Below are the density and volume per atom of 15 crystals that contain carbon. They were calculated with PBE. The program was the unnamed code. Unlike the other columns, the mean atomic mass does not come from the calculations. It is read off the formula.

```
crystal   structure  density (g/cm³)  volume per atom (Å³)  mean atomic mass (u)
BC2        P4_2/mmc             2.48                   7.8                 11.61
CO        CsCl type             2.99                   7.8                 14.00
CaC4O4     I4_1/amd             2.01                  13.9                 16.90
AlC2           Cmme             2.40                  11.7                 17.00
Al3C2          R-3m             3.03                  11.5                 20.99
SrB3C3        Pm-3n             4.46                   8.3                 22.30
Si2C           Pnnm             3.22                  11.7                 22.73
GaPdC2N2     P6/mmm             4.63                  13.6                 38.03
HfC4           Pmmm             7.70                   9.8                 45.31
InC2         P3_221             5.22                  14.7                 46.28
WC4          P6/mmm             5.03                  15.3                 46.38
Sb2C3         P-3m1             6.51                  14.3                 55.91
Nb3C2        P6/mmm             5.70                  17.6                 60.55
Hf3C2        P6/mmm             9.86                  18.8                111.90
Pt3C2        P6/mmm            14.70                  13.8                121.85
```

In most cases, the crystal with the higher mean atomic mass also has the larger volume per atom. Compare HfC4 with CaC4O4. The mean atomic mass is higher for HfC4 (45.31 u against 16.90 u). The volume per atom is smaller for HfC4 (9.8 Å³ against 13.9 Å³). This runs against the tendency. Likewise, Pt3C2 has a higher mean atomic mass than WC4, with 121.85 u against 46.38 u. Despite this, the volume per atom of Pt3C2 is smaller than that of WC4, with 13.8 Å³ against 15.3 Å³.